For 9 crystals that contain gallium, the band gaps were calculated with r2SCAN using VASP and are given below. The mean atomic mass is not a calculated result but follows from the chemical formula.

| crystal | structure | band gap (eV) | mean atomic mass (u) |
|---|---|---|---|
| Al2GaBAs4 | Cm | 0.543 | 54.3 |
| Ga2In2GeO8 | C2/m | 2.196 | 43.8 |
| Ga5Sb3As2 | Imm2 | 0.232 | 86.4 |
| BaGa3Sn2 | P-3m1 | 0.000 | 97.3 |
| LiGaPdH6 | P-31c | 0.000 | 21.0 |
| Ga2PbTe4 | Cccm | 0.994 | 122.4 |
| AlGa8Ni6 | R-3 | 0.000 | 62.5 |
| Y2Ga8Cu | P4/mmm | 0.000 | 72.6 |
| Ba2ScGaO4F2 | I4/mmm | 4.074 | 49.1 |

The mean atomic mass varies without a discernible dependence on the band gap.